Table of maximum atomic spin moment and gap between filled and empty levels for point defects in crystals that contain oxygen

For 8 point defects in crystals that contain oxygen, the maximum atomic spin moment and gap between filled and empty levels were calculated with HSE06+D3(BJ)-ATM, using the unnamed plane-wave code, and are given below. The crystal structures had been relaxed with PBE before these calculations.

```
crystal  crystal structure                                      defect  max. spin moment of an atom (μB)  gap between filled and empty levels (eV)
Y2Si2O7               C2/m            Y interstitial, cell of 34 atoms                               0.1                                      0.59
Ca4BiPO               I4mm            P interstitial, cell of 36 atoms                               0.1                                      0.08
ZnCd3O4              P-43m                Cd vacancy, cell of 31 atoms                               0.4                                      0.00
ZrTiN2O                 Cc   N vacancy (site 1 of 2), cell of 29 atoms                               0.5                                      0.64
TaNbO5              P2_1/m           Nb interstitial, cell of 29 atoms                               0.6                                      0.17
Al2O3                 C2/m  Al vacancy (6-fold site), cell of 29 atoms                               0.6                                      0.83
GeO2                  C2/m                   V-doped, cell of 36 atoms                               0.7                                      2.75
HfSiO4            I4_1/amd                Si vacancy, cell of 35 atoms                               0.8                                      1.21
```

The gap between filled and empty levels ranged from 0.00 eV for the Cd vacancy in ZnCd3O4 to 2.75 eV for V-doped GeO2. In most cases, a larger gap between filled and empty levels went with a larger maximum atomic spin moment. The Y interstitial in Y2Si2O7 and the Cd vacancy in ZnCd3O4 went against this. With a gap between filled and empty levels of 0.59 eV, the Y interstitial in Y2Si2O7 exceeded the Cd vacancy in ZnCd3O4, at 0.00 eV, yet the maximum atomic spin moment of the Y interstitial in Y2Si2O7 was 0.1 μB and thus smaller than the 0.4 μB of the Cd vacancy in ZnCd3O4.